For 12 crystals of space group I-4 that contain nitrogen, the volume per atom, density and band gap were computed with PBEsol using VASP, and the results are collected in the following table. The column of mean atomic mass is given for reference and follows from the formula alone.

| crystal | volume per atom (Å³) | density (g/cm³) | band gap (eV) | mean atomic mass (u) |
|---|---|---|---|---|
| Mg2SiGeN4 | 11.17 | 3.8 | 3.40 | 25.7 |
| ScAl2GaN4 | 11.59 | 4.0 | 3.05 | 28.1 |
| NaLi3H8N4 | 8.82 | 1.3 | 2.62 | 6.7 |
| Si5PbN8 | 10.70 | 5.1 | 2.08 | 32.8 |
| NaH2N | 12.20 | 1.3 | 1.99 | 9.8 |
| YGa2InN4 | 13.75 | 6.0 | 1.31 | 49.9 |
| SnC5N8 | 8.73 | 4.0 | 1.03 | 20.8 |
| Ga4As2PN | 18.59 | 5.3 | 0.42 | 59.2 |
| AlIn2AsN4 | 14.05 | 5.7 | 0.26 | 48.4 |
| TlGe2AsN4 | 13.78 | 7.2 | 0.00 | 60.1 |
| GaIn4N5 | 14.59 | 6.8 | 0.00 | 59.9 |
| MgSi2GeN4 | 11.38 | 3.8 | 0.00 | 26.1 |

The densities roughly follow the mean atomic masses, with the higher densities found mostly among the crystals of higher mean atomic mass. A counterexample is MgSi2GeN4, whose mean atomic mass (26.1 u) is higher than that of SnC5N8 (20.8 u) but whose density (3.8 g/cm³) is lower than the value for SnC5N8 (4.0 g/cm³). The volume per atom is 11.38 Å³ for MgSi2GeN4 and 8.73 Å³ for SnC5N8. This difference accounts for the lower density of MgSi2GeN4, even though its atoms are heavier. For the subset of 3 crystals that contain indium, the average density amounts to 6.2 g/cm³, whereas the other crystals average 4.0 g/cm³. The calculations do not establish that every crystal listed can be made. Some of them are purely hypothetical.